# Calculated densities of states near the Fermi level of crystals of three elements

Below are the densities of states near the Fermi level of 12 crystals of three elements, obtained from LDA calculations in Quantum ESPRESSO. All structures were first relaxed with PBE and then used for these calculations. The mean atomic mass requires no calculation, since the formula alone fixes it.

```
crystal    structure  DOS within 0.2 eV of the Fermi level (states/eV per atom)  mean atomic mass (u)
Cr3Co3Ge2      P-6m2                                                      1.188                  59.8
Co2NiPt         Pmmm                                                      1.180                  92.9
Ba2CuSe3         P-6                                                      0.992                  95.9
Cr2W3N5        P-6m2                                                      0.699                  72.6
CuRhP          P-62m                                                      0.698                  65.8
NbReB           Fmmm                                                      0.675                  96.6
CoRu3Si4          Pm                                                      0.661                  59.3
Ti3GaN4        Pm-3m                                                      0.444                  33.7
NiPtSi          P3m1                                                      0.391                  94.0
V2W3N5         P-6m2                                                      0.376                  72.3
HfAlN           P31m                                                      0.361                  73.2
Al3PtIr         P3m1                                                      0.346                  93.6
```

Between the mean atomic mass and the density of states near the Fermi level of these crystals there is no clear connection. The density of states near the Fermi level ranges from 0.346 states/eV per atom for Al3PtIr to 1.188 states/eV per atom for Cr3Co3Ge2.